# Crystals that contain arsenic: mean nearest-neighbour distances

For 10 crystals that contain arsenic, this entry gives mean nearest-neighbour distances as obtained from PBE calculations in VASP. Being fixed by the formula, the mean atomic mass is listed for reference and was not calculated.

```
crystal       structure  mean nearest-neighbour distance (Å)  mean atomic mass (u)
Ba8Sb2AsP          Amm2                                3.426                120.67
Ca2Ag2SbAs         Pmm2                                2.815                 82.10
NbAsI                Cm                                2.626                 98.24
Ga4In4Sb3As5       P3m1                                2.620                 92.38
AlIn3As4             Cm                                2.578                 83.89
AlGaIn2As4          R3m                                2.533                 78.25
Y2In3BAs6            Cm                                2.512                 81.88
InBAsP             P3m1                                2.229                 57.88
CsAsF6              R-3                                1.956                 40.23
AlAsN2             P3m1                                1.924                 32.48
```

Ba8Sb2AsP shows the largest mean nearest-neighbour distance in the table (3.426 Å), while AlAsN2 shows the smallest (1.924 Å). Crystals with a higher mean atomic mass tend to have a larger mean nearest-neighbour distance as well. Against the trend, Ga4In4Sb3As5 combines a higher mean atomic mass than Ca2Ag2SbAs (92.38 u versus 82.10 u) with a smaller mean nearest-neighbour distance (2.620 Å versus 2.815 Å).